# Summary of volume per atom and density for crystals that contain boron

We calculated the volume per atom and density of 9 crystals that contain boron with PBEsol, using SIESTA 5.4.2, and the results are given below. The mean atomic mass needed no calculation beyond the formula.

\begin{tabular}{lrrr}
\hline
crystal & volume per atom (Å³) & density (g/cm³) & mean atomic mass (u) \\
\hline
Li2AlBS4 (I-4) & 17.39 & 2.1 & 22.5 \\
LiBS2 (I-42d) & 14.77 & 2.3 & 20.5 \\
ScBP2 (Amm2) & 15.55 & 3.1 & 29.4 \\
VB2 (P6\_3/mmc) & 8.28 & 4.8 & 24.2 \\
CrB2 (P6\_3/mmc) & 7.71 & 5.3 & 24.5 \\
AgSiB (P6\_3/mmc) & 13.91 & 5.8 & 48.9 \\
La4B2N2O3 (Cm) & 14.31 & 6.9 & 59.4 \\
TaB2 (P6\_3/mmc) & 9.64 & 11.6 & 67.5 \\
Hf6AlBSb (P-6) & 18.93 & 12.0 & 136.7 \\
\hline
\end{tabular}

The values showed no evident connection between density and volume per atom. For density in g/cm³, the mean atomic mass in u was divided by the volume per atom in Å³ and the result multiplied by 1.6605. Hf6AlBSb had the largest volume per atom, 18.93 Å³, and CrB2 the smallest, 7.71 Å³.